Computed defect formation energy, outward shift of the neighbours, maximum shift of a host atom and density of states near the Fermi level for point defects in crystals that contain phosphorus

The table below lists the defect formation energy, outward shift of the neighbours, maximum shift of a host atom and density of states near the Fermi level of 11 point defects in crystals that contain phosphorus, all calculated with PBEsol in VASP.

| crystal | crystal structure | defect | defect formation energy (eV) | mean outward shift of neighbours (Å) | max. shift of a host atom (Å) | DOS within 0.4 eV of the Fermi level (states/eV per atom) |
|---|---|---|---|---|---|---|
| Hf2Nb2PC2N | I4/mmm | P vacancy, cell of 31 atoms | -0.427 | -0.1 | 0.1 | 0.382 |
| NiPdP | P-62m | Ni-on-Pd antisite, cell of 27 atoms | 0.030 | -0.1 | 0.1 | 0.549 |
| Ga3Sb2P | P3m1 | Ga vacancy (next to 4 Sb), cell of 23 atoms | 1.673 | -0.4 | 0.4 | 0.318 |
| In2Pd3PCl | R3m | In-on-Cl antisite, cell of 28 atoms | 0.817 | -0.1 | 0.2 | 0.392 |
| AlGa2Sb2P | P3m1 | Sb vacancy (next to 3 Al and 1 Ga), cell of 23 atoms | 2.582 | -0.3 | 0.5 | 0.156 |
| KSrNbPO6 | F-43m | Sr vacancy, cell of 39 atoms | 2.278 | 0.0 | 0.1 | 0.290 |
| LiFeP | P4/nmm | P vacancy, cell of 23 atoms | 4.195 | -0.1 | 0.1 | 0.539 |
| MoP | WC type | P vacancy, +1.2% biaxial strain in the (0001) plane, cell of 35 atoms | 3.539 | 0.0 | 0.1 | 0.531 |
| CaMnCoP2 | I-4m2 | Mn vacancy, cell of 24 atoms | 1.174 | -0.1 | 0.1 | 0.551 |
| MoAsP | Cm | Mo-on-As antisite (6-fold site), cell of 36 atoms | 2.040 | 0.0 | 0.1 | 0.434 |
| Al2PN | R-3m | P-on-Al antisite, cell of 28 atoms | 0.345 | 0.2 | 0.3 | 0.194 |

In this table, the defect formation energy does not rise or fall in any consistent way with the maximum shift of a host atom. The defects are taken to be neutral, and the energies count atoms as exchanged with the elements in their pure form.